## Crystals of the CdI2 type: lattice parameter a and density

The lattice parameter a and density below were calculated for 15 crystals of the CdI2 type with PET-MAD-S 1.6+D3(BJ), using UPET. Mean atomic masses come from the formulas, not from the calculations.

| crystal | a (Å) | mean atomic mass (u) | density (g/cm³) |
|---|---|---|---|
| PdO2 | 3.06 | 46.1 | 6.89 |
| MgCl2 | 3.62 | 31.7 | 2.40 |
| CdCl2 | 3.83 | 61.1 | 4.11 |
| PbI2 | 4.57 | 153.7 | 5.98 |
| NiO2 | 2.77 | 30.2 | 5.05 |
| HfSe2 | 3.74 | 112.1 | 7.42 |
| SiS2 | 3.28 | 30.7 | 2.86 |
| BaCl2 | 4.79 | 69.4 | 3.29 |
| BaI2 | 5.10 | 130.4 | 4.27 |
| MgBr2 | 3.82 | 61.4 | 3.89 |
| SiSe2 | 3.48 | 62.0 | 4.83 |
| SnS2 | 3.66 | 60.9 | 4.42 |
| ZrS2 | 3.69 | 51.8 | 3.78 |
| PtO2 | 3.12 | 75.7 | 10.97 |
| ZrSe2 | 3.79 | 83.1 | 5.43 |

Where the lattice parameter a is larger, the mean atomic mass is usually higher too. Compare ZrS2 and PtO2: the lattice parameter a of ZrS2 is larger (3.69 Å against 3.12 Å), but its mean atomic mass is lower (51.8 u against 75.7 u).